Crystals of three elements and their minimum optical phonon frequency and mean nearest-neighbour distance

The table below lists minimum optical phonon frequency and mean nearest-neighbour distance for 9 crystals of three elements. All values are calculated, using PW91 in VASP 6.6.1.

```
crystal,structure,min. optical phonon at Γ (cm⁻¹),mean nearest-neighbour distance (Å)
ZrW3N4,Pm-3m,-341.77,2.21
HgCdSe2,P-4m2,28.19,2.69
KAgO,half-Heusler,66.33,2.65
CsBiO3,cubic perovskite,90.56,2.39
RbBiO3,cubic perovskite,103.41,2.35
InCuO2,R-3m,121.24,1.94
ZrSiS,P4/nmm,129.27,2.62
SrCaO2,R-3m,131.42,2.49
AlCu2Pt,Heusler,149.46,2.60
```

Sorting by mean nearest-neighbour distance doesn't put the minimum optical phonon frequencies in any clear order. Of all these crystals, AlCu2Pt has the highest minimum optical phonon frequency and ZrW3N4 the lowest. The values are 149.46 cm⁻¹ and -341.77 cm⁻¹.

If a phonon frequency in the table is negative, read it as imaginary. That tells us the structure is unstable in this form.